**Maximum gap near the Fermi level, defect formation energy and maximum shift of a host atom of point defects in crystals that contain antimony**

For 10 point defects in crystals that contain antimony I calculated maximum gap near the Fermi level, defect formation energy and maximum shift of a host atom with r2SCAN. The runs were done in the unnamed plane-wave code, and the results are in the table.

| crystal | crystal structure | defect | max. gap near the Fermi level (eV) | defect formation energy (eV) | max. shift of a host atom (Å) |
|---|---|---|---|---|---|
| MgSb2O6 | P4_2/mnm | O interstitial, cell of 37 atoms | 2.202 | 2.4 | 0.721 |
| Al3SbAs2 | P3m1 | As-on-Sb antisite, cell of 54 atoms | 1.181 | -0.9 | 0.138 |
| Al4SbAs2P | P-42m | As-on-Sb antisite, cell of 64 atoms | 1.073 | -1.0 | 0.139 |
| Bi4Sb2Te9 | – | Bi-on-Sb antisite, sheet, cell of 30 atoms | 1.059 | -0.4 | 0.095 |
| Bi5SbTe9 | – | Te vacancy (site 7 of 9), sheet, cell of 29 atoms | 0.848 | 1.6 | 0.443 |
| Bi2Sb4Te9 | – | Sb-on-Te antisite (site 3 of 9), sheet, cell of 30 atoms | 0.762 | 1.2 | 0.125 |
| Mg3Sb2 | P-3m1 | Mg vacancy (6-fold site), cell of 44 atoms | 0.544 | 1.4 | 0.104 |
| TiCoSb | half-Heusler | F interstitial, cell of 25 atoms | 0.509 | 0.6 | 0.929 |
| Ba2AlSbO6 | P4/mmm | O vacancy (next to 2 Sb), cell of 29 atoms | 0.472 | 4.0 | 0.075 |
| GaIn5Sb2P4 | C222 | In vacancy (site 3 of 3), cell of 23 atoms | 0.398 | 3.7 | 0.199 |

I see no consistent connection between maximum shift of a host atom and maximum gap near the Fermi level in these data. Of all entries, the F interstitial in TiCoSb has the largest maximum shift of a host atom, at 0.929 Å. The O vacancy in Ba2AlSbO6 has the smallest, at 0.075 Å. For the defects: neutral charge state, with the pure elements as the reservoir for exchanged atoms.